Listed are 7 crystals that contain tin together with their formation energy and elastic constant C12. The values were calculated in SevenNet with SevenNet-l3i5.

```
crystal             formation energy (eV/atom)  C12 (GPa)
Ti2GeSnO6 (Fm-3m)                       -2.055      121.7
CsKSn2Cl6 (P4/mmm)                      -1.447        9.3
SnS2O6 (Pa-3)                           -1.232       34.5
CuPd5Sn6 (P-3m1)                        -0.418       96.3
Si3Ge2Sn (P3m1)                          0.092       47.9
SiSn (wurtzite)                          0.172       31.8
TiSnC2 (R-3m)                            0.352      151.8
```

At the upper end of the formation energy values stands TiSnC2, with 0.352 eV/atom. At the lower end stands Ti2GeSnO6, with -2.055 eV/atom. Within this table, the elastic constant C12 and the formation energy show no clear relation to each other.